**Calculated effective electron mass, elastic constant C33 and Debye temperature for crystals of three elements**

This table collects calculated effective electron mass, elastic constant C33 and Debye temperature for 10 crystals of three elements. The calculations used LDA and were carried out in CP2K.

| crystal | structure | electron mass (mₑ) | C33 (GPa) | elastic Debye temperature (K) |
|---|---|---|---|---|
| Si3Ge3N8 | R3 | 0.492 | 492.43 | 799 |
| ScAlO3 | R3c | 3.093 | 254.19 | 797 |
| YGaN2 | P3m1 | 0.148 | 187.80 | 372 |
| BPO4 | I-4 | 0.661 | 173.94 | 700 |
| ZnHgS2 | P3m1 | 0.056 | 139.45 | 232 |
| Zn4TeSe3 | P3m1 | 0.083 | 128.10 | 265 |
| Al2SbAs | R3m | 0.108 | 127.83 | 335 |
| Al3Sb2As | P3m1 | 0.112 | 121.91 | 320 |
| AlGa2Sb3 | P3m1 | 0.027 | 112.54 | 276 |
| AlGa2Sb3 | I-4m2 | 0.036 | 88.02 | 276 |

There is a positive tendency: where the elastic constant C33 is higher, the effective electron mass is usually larger. The tendency does not hold for ZnHgS2 and Al3Sb2As. Although ZnHgS2 has a higher elastic constant C33 (139.45 GPa against 121.91 GPa), its effective electron mass is smaller (0.056 mₑ against 0.112 mₑ). Averaged over the 4 crystals that contain antimony, the elastic constant C33 is 112.58 GPa. For the rest of the table the mean is 229.32 GPa.